Project table of films that contain sulfur with band gap, ionisation energy and electron affinity

For this entry we calculated the band gap, ionisation energy and electron affinity of 15 films that contain sulfur, using PBE+D3(BJ) as implemented in CP2K. The atomic positions and cell shapes used here were obtained earlier with PBEsol.

| crystal | crystal structure | film | band gap (eV) | ionisation energy (eV) | electron affinity (eV) |
|---|---|---|---|---|---|
| ZnS(11-20) | wurtzite | 5.7 Å | 2.9 | 6.24 | 3.4 |
| Mg3Se2S(100) | I-4m2 | 4.1 Å | 3.3 | 6.18 | 2.9 |
| LiGaS2(100) | Pna2_1 | 13.1 Å | 2.4 | 6.09 | 3.7 |
| CdZnS2(11-20) | R3m | 3.9 Å | 2.4 | 6.05 | 3.6 |
| AgGaS2(110) | I-42d | 6.0 Å | 1.9 | 6.03 | 4.1 |
| In2S3(0001) | R-3c | 5.9 Å | 1.4 | 5.99 | 4.6 |
| AlGaS3(010) | Cm | 5.4 Å | 1.7 | 5.74 | 4.0 |
| Hg2SeS(11-20) | P3m1 | 6.4 Å | 1.3 | 5.61 | 4.3 |
| GaCu2BS4(100) | I-4 | 10.2 Å | 1.0 | 5.44 | 4.5 |
| AgBi2S3Br(010) | P2_1/m | 8.0 Å | 0.9 | 5.24 | 4.4 |
| MgS(110) | rock salt | 9.2 Å | 1.3 | 5.11 | 3.8 |
| CuSbS2(100) | Pnma | 15.0 Å | 0.2 | 5.02 | 4.8 |
| CdPbS2(10-10) | R-3m | 5.8 Å | 1.1 | 5.00 | 3.9 |
| CuAsS(010) | Pnma | 5.6 Å | 0.9 | 4.94 | 4.0 |
| ZnSiCS(11-20) | R3m | 9.9 Å | 1.0 | 4.88 | 3.8 |

Crystals with a larger band gap tend to have a higher ionisation energy as well, though this is a tendency and not a strict rule. An exception to watch for is CdPbS2(10-10). Its band gap of 1.1 eV is above the 0.9 eV of AgBi2S3Br(010), and still its ionisation energy (5.00 eV) is lower than that of AgBi2S3Br(010) (5.24 eV). Of all the entries, Mg3Se2S(100) has the largest band gap, at 3.3 eV, and CuSbS2(100) has the smallest, at 0.2 eV.